Computed ionisation energy, electron affinity and band gap of films that contain oxygen

For 12 films that contain oxygen, we calculated the ionisation energy, electron affinity and band gap with optB86b-vdW, using VASP 6.6.1. The results are collected in the table. The structures used here come from an earlier relaxation with PBEsol, not with the method of the present calculations.

| crystal | crystal structure | film | ionisation energy (eV) | electron affinity (eV) | band gap (eV) |
|---|---|---|---|---|---|
| Ba2SO(11-20) | R-3m | 8.3 Å | 3.95 | 1.98 | 1.972 |
| SrO2(100) | – | 10 Å, O at the surface | 4.19 | 1.99 | 2.197 |
| CuScO2(11-20) | P6_3/mmc | 8.0 Å | 4.41 | 2.29 | 2.117 |
| Sr2SO3(100) | – | 10 Å, S at the surface | 5.30 | 3.50 | 1.801 |
| MgO(001) | – | 10 Å, Mg at the surface | 5.43 | 1.95 | 3.485 |
| TaAgO3(11-20) | R-3c | 11.0 Å | 5.83 | 3.91 | 1.925 |
| MgZnO2(11-20) | P3m1 | 4.9 Å | 5.86 | 3.62 | 2.240 |
| YNbO4(100) | P2_1 | 15.3 Å | 6.96 | 4.41 | 2.549 |
| NbInO4(001) | P2/c | 5.1 Å | 7.09 | 4.41 | 2.682 |
| YVO4(100) | I4_1/amd | 3.6 Å | 7.16 | 3.85 | 3.312 |
| Ga2O3(0001) | R-3c | 6.7 Å | 7.40 | 4.26 | 3.136 |
| TiO2(100) | P4_2/mnm | 9.2 Å | 7.87 | 5.44 | 2.429 |

In most cases, the crystals whose electron affinity is larger are also those whose ionisation energy is higher. SrO2(100) and MgO(001) go against this tendency. The electron affinity is 1.99 eV for SrO2(100) and 1.95 eV for MgO(001), so it is larger for SrO2(100), but the ionisation energy of SrO2(100) is lower: 4.19 eV compared with 5.43 eV. With 5.44 eV, the electron affinity of TiO2(100) is the largest in this table. The electron affinity of MgO(001), 1.95 eV, is the smallest.